Results for point defects in crystals that contain titanium: change in volume per atom, maximum atomic spin moment and distance to the site's neighbours

Below are change in volume per atom, maximum atomic spin moment and distance to the site's neighbours for 9 point defects in crystals that contain titanium, as obtained from calculations with PBE+D3(BJ) in VASP.

| crystal | crystal structure | defect | change in volume (%) | max. spin moment of an atom (μB) | mean distance to neighbours (Å) |
|---|---|---|---|---|---|
| ZrTiCl6 | P-31m | 16.7% Se | 2.791 | 0.051 | 2.49 |
| TiVS4 | P-3m1 | Ga-doped, −2.4% biaxial strain in the (0001) plane, cell of 24 atoms | 0.766 | 0.288 | 2.39 |
| TiSn2Se6 | P-3m1 | 12.5% In | 0.348 | 0.074 | 2.73 |
| TiBr4 | C2/c | 4.17% S | -0.699 | 0.412 | 2.20 |
| TiSn2S6 | P-3m1 | V-doped, cell of 36 atoms | -0.942 | 1.016 | 2.42 |
| ZrHfTi2S8 | P2/m | V-doped, cell of 24 atoms | -1.262 | 0.957 | 2.40 |
| TiWTe2S2 | P-6m2 | As-doped, cell of 24 atoms | -1.395 | 0.161 | 2.65 |
| TiMoTe2S2 | P-6m2 | As-doped, cell of 24 atoms | -1.655 | 0.181 | 2.54 |
| TiMoSeS3 | P3m1 | Fe-doped, cell of 24 atoms | -2.766 | 1.151 | 2.31 |

The largest distance to the site's neighbours in the table belongs to TiSn2Se6 with 12.5% In (2.73 Å), the smallest to TiBr4 with 4.17% S (2.20 Å). The data show a tendency for maximum atomic spin moment to decrease as distance to the site's neighbours increases: entries with a larger distance to the site's neighbours mostly have a smaller maximum atomic spin moment. Compared with Ga-doped TiVS4, V-doped TiSn2S6 has a larger distance to the site's neighbours (2.42 Å against 2.39 Å) but a larger maximum atomic spin moment (1.016 μB against 0.288 μB), contrary to the tendency. With almost equal distance to the site's neighbours values, 2.39 Å for Ga-doped TiVS4 and 2.40 Å for V-doped ZrHfTi2S8, the two differ clearly in maximum atomic spin moment: 0.288 μB against 0.957 μB.